Point defects in crystals that contain manganese, calculated maximum atomic spin moment and defect formation energy

The following values of maximum atomic spin moment and defect formation energy were calculated for 12 point defects in crystals that contain manganese with PBE, using VASP 6.6.1.

| crystal | crystal structure | defect | max. spin moment of an atom (μB) | defect formation energy (eV) |
|---|---|---|---|---|
| MnGa4 | Im-3m | Mn interstitial, cell of 31 atoms | 1.554 | 1.0 |
| Mn6SnBi | P-6m2 | Mn vacancy (12-fold site), cell of 23 atoms | 2.791 | 0.5 |
| MnGaCo2 | Heusler | Ga-on-Co antisite, cell of 32 atoms | 2.798 | 0.8 |
| MnFe2Co6Si3 | I4/mmm | Fe-on-Si antisite (site 1 of 2), cell of 24 atoms | 3.136 | 1.5 |
| MnCoNi6 | P4/mmm | Mn-on-Co antisite, cell of 32 atoms | 3.385 | −0.5 |
| MnIn2FeO6 | P-6m2 | O interstitial, cell of 31 atoms | 3.518 | −0.3 |
| MnNi | CsCl type | Mn vacancy, cell of 31 atoms | 3.547 | 1.4 |
| MnPt | P4/mmm | Mn vacancy, cell of 31 atoms | 3.701 | 1.0 |
| MnPd | P4/mmm | Mn vacancy, cell of 31 atoms | 3.884 | 1.0 |
| Ta4MnS8 | P6_3/mmc | Mn-on-Ta antisite (site 2 of 2), cell of 26 atoms | 3.932 | 1.9 |
| MnS | I-4m2 | S vacancy, +2% biaxial strain in the (001) plane, cell of 31 atoms | 4.151 | 2.5 |
| V2Mn2O7 | C2/m | O vacancy (4-fold site), cell of 32 atoms | 4.314 | 4.2 |

- The largest maximum atomic spin moment in the table belongs to the O vacancy in V2Mn2O7, at 4.314 μB. The smallest maximum atomic spin moment belongs to the Mn interstitial in MnGa4, at 1.554 μB.
- The defect formation energy and the maximum atomic spin moment generally rise together across the table.
- The tendency does not hold for the Mn interstitial in MnGa4 and the Mn-on-Co antisite in MnCoNi6. The defect formation energy of the Mn interstitial in MnGa4 is higher, 1.0 eV against −0.5 eV, but its maximum atomic spin moment, 1.554 μB, is smaller than that of the Mn-on-Co antisite in MnCoNi6, 3.385 μB.
- The tendency also fails for the Fe-on-Si antisite in MnFe2Co6Si3 relative to the Mn vacancy in MnPt. With a higher defect formation energy of 1.5 eV compared with 1.0 eV, the Fe-on-Si antisite in MnFe2Co6Si3 nevertheless shows a smaller maximum atomic spin moment, 3.136 μB against 3.701 μB.

Only neutral defects are treated, and atoms removed or added are taken from or given to the pure elements.